### Calculated minimum direct gaps of crystals of space group I-4 that contain sulfur

For 10 crystals of space group I-4 that contain sulfur, the minimum direct gaps were calculated with r2SCAN using GPAW. The results are collected in the following table. The mean atomic mass is derived from the formula alone and does not come from the calculations. Whether each of these crystals can be made is not settled by such calculations, and several exist only on paper.

```
crystal,mean atomic mass (u),minimum direct gap (eV)
ZnCuAgSnS4,60.47,0.352
MgHg4S5,98.70,0.649
In2HgS4,79.78,1.557
InCu2BS4,47.62,1.581
HfZnCu2S4,62.40,1.830
Al4SeC2S,30.37,1.887
Al2CdS4,42.09,3.444
ZnAlGaS4,41.48,3.481
Li2CdSiS4,35.33,3.882
CaAl2S4,31.75,4.664
```

The minimum direct gap ranges from 0.352 eV for ZnCuAgSnS4 to 4.664 eV for CaAl2S4. Crystals with a larger minimum direct gap tend to have a lower mean atomic mass. The tendency does not hold for In2HgS4 and ZnCuAgSnS4. Although the minimum direct gap of In2HgS4 is larger (1.557 eV, compared with 0.352 eV), its mean atomic mass of 79.78 u is higher than the 60.47 u of ZnCuAgSnS4. The comparison of ZnAlGaS4 with Al4SeC2S gives one more exception. ZnAlGaS4 has the larger minimum direct gap (3.481 eV, against 1.887 eV for Al4SeC2S), while its mean atomic mass of 41.48 u is nonetheless higher than the 30.37 u found for Al4SeC2S. Although the minimum direct gap is almost identical for In2HgS4 and InCu2BS4, at 1.557 eV and 1.581 eV, their mean atomic mass differs markedly: 79.78 u against 47.62 u.